### Elemental crystals, elastic constant C11, density of states near the Fermi level and elastic constant C12

Calculated with r2SCAN in VASP, the elastic constant C11, density of states near the Fermi level and elastic constant C12 of 12 elemental crystals are listed here.

```
crystal        C11 (GPa)  DOS within 0.2 eV of the Fermi level (states/eV per atom)  C12 (GPa)
Co (bcc)           282.2                                                       0.95     168.11
La (P6_3/mmc)       44.0                                                       1.49      18.06
Pt (fcc)           331.4                                                       1.75     243.43
Au (hcp)           189.9                                                       0.28     146.79
Cu (hcp)           243.4                                                       0.31     137.76
Sn (fcc)            49.3                                                       0.51      52.48
Zr (P6/mmm)        171.5                                                       0.91      70.66
Al (hcp)           143.3                                                       0.39      66.93
Si (I4/mmm)        153.7                                                       0.37      58.88
Sn (P6_3/mmc)       80.1                                                       0.02      28.50
Hf (fcc)           143.5                                                       1.36      86.47
Y (fcc)             50.1                                                       1.69      32.13
```

The elastic constant C12 is highest for Pt and lowest for La. Where the elastic constant C12 is higher, the elastic constant C11 is mostly higher too. The tendency fails for Sn (fcc) and Sn (P6_3/mmc): elastic constant C12 52.48 GPa against 28.50 GPa, elastic constant C11 49.3 GPa against 80.1 GPa. The crystal with the higher elastic constant C12, Sn (fcc), has the lower elastic constant C11.